**Computed density, refractive index and Debye temperature across crystals that contain sulfur**

Calculations with PBEsol in the unnamed plane-wave code gave the density, refractive index and Debye temperature shown here. The set covers 9 crystals that contain sulfur.

```
crystal	density (g/cm³)	long-wavelength refractive index	elastic Debye temperature (K)
In2TeS4 (I4/m)	4.54	2.88	201
CaMgAlAgS4 (I-4)	2.92	2.22	238
KMg2GaS4 (I-42m)	2.61	2.16	297
Zn8Se3S5 (P3m1)	4.69	2.56	319
Zn4SeS3 (P3m1)	4.54	2.52	330
MgCu2SiS4 (I-42m)	3.50	2.64	373
ZnH4SN2 (P2_1)	2.69	2.03	386
Al2GaInS6 (R3)	3.89	2.94	416
LiAgB2S4 (I-4)	3.63	2.61	431
```

The Debye temperature is highest for LiAgB2S4 and lowest for In2TeS4. The two values are 431 K and 201 K. Plotted against the Debye temperature, the refractive index shows no clear pattern.